The table below lists the density and volume per atom of 13 crystals of three elements. All values were calculated with rev-vdW-DF2 in VASP 6.6.1.

```
crystal    structure  density (g/cm³)  volume per atom (Å³)
Sb6Te7Se2       C2/m             6.25                 31.58
Sb2TeSe         P3m1             6.23                 29.98
NbI2Cl2         Immm             4.66                 29.75
AlTlBr4         C2/m             5.13                 29.73
Pt3SnTe8        C2/m             9.00                 26.52
LiIn2Sn      Heusler             5.87                 25.13
Nb4Te5S3          Pm             6.27                 24.39
P8Se11O           P1             3.98                 23.63
AlBAs2          P3m1             4.45                 17.51
VGaSi2           R3m             4.94                 14.85
Si6GeC7          R3m             3.46                 11.16
Al3B5N8         Imm2             2.52                 10.16
MnH2O2          C2/m             3.37                  8.78
```

- There is a general tendency for the density and the volume per atom to rise together, so a higher density usually comes with a larger volume per atom.
- Nb4Te5S3 departs from this tendency: its density is higher than that of NbI2Cl2 (6.27 g/cm³ against 4.66 g/cm³), yet its volume per atom is smaller (24.39 Å³ against 29.75 Å³).
- In a crystal, density equals the average mass of an atom divided by the volume each atom occupies. Using u for mass and Å³ for volume, a factor of 1.6605 converts this ratio to g/cm³.
- The 4 crystals that contain tellurium have a mean volume per atom of 28.12 Å³, while the others have a mean volume per atom of 18.97 Å³.